**How films that contain oxygen compare in surface energy and mean nearest-neighbour distance**

For 16 films that contain oxygen, the surface energy and mean nearest-neighbour distance were calculated with MACE-MPA-0 in MACE, and the table gathers the results.

```
crystal         crystal structure    film  surface energy (J/m²)  mean nearest-neighbour distance (Å)
MgO(001)                    Pm-3n   6.6 Å                  2.098                                 1.93
Ti2O(10-10)             CdI2 type  10.2 Å                  2.068                                 2.10
SiO2(100)                    P2_1  13.1 Å                  1.686                                 1.59
SnSiO4(100)                Pmn2_1   7.4 Å                  1.349                                 1.84
Ba2YNbO6(110)               Fm-3m   6.0 Å                  1.167                                 2.14
MgCu2O3(010)                 Pmmn   9.5 Å                  1.148                                 1.96
MgZn2O3(11-20)               P3m1   4.8 Å                  1.105                                 1.92
CaLi2SiO4(100)              I-42m   7.5 Å                  1.084                                 1.81
Hf3TiO8(001)                 Immm  10.1 Å                  0.872                                 1.99
CdO(110)              zinc blende   9.0 Å                  0.716                                 2.18
InCuO2(11-20)                P3m1   5.2 Å                  0.603                                 2.02
TiO2(010)                    Pbca   4.6 Å                  0.560                                 1.82
HfVO4(100)                   Cmmm   9.8 Å                  0.530                                 1.95
Li2O(111)            antifluorite   8.0 Å                  0.437                                 1.99
PbSbBrO2(100)                I4mm   7.9 Å                  0.295                                 2.34
MgSiO3(100)                  C2/m   6.2 Å                  0.190                                 1.73
```

At the top stands MgO(001), whose surface energy of 2.098 J/m² is the highest in the table. At the other end lies MgSiO3(100), at 0.190 J/m². There is no obvious trend linking surface energy to mean nearest-neighbour distance among these crystals.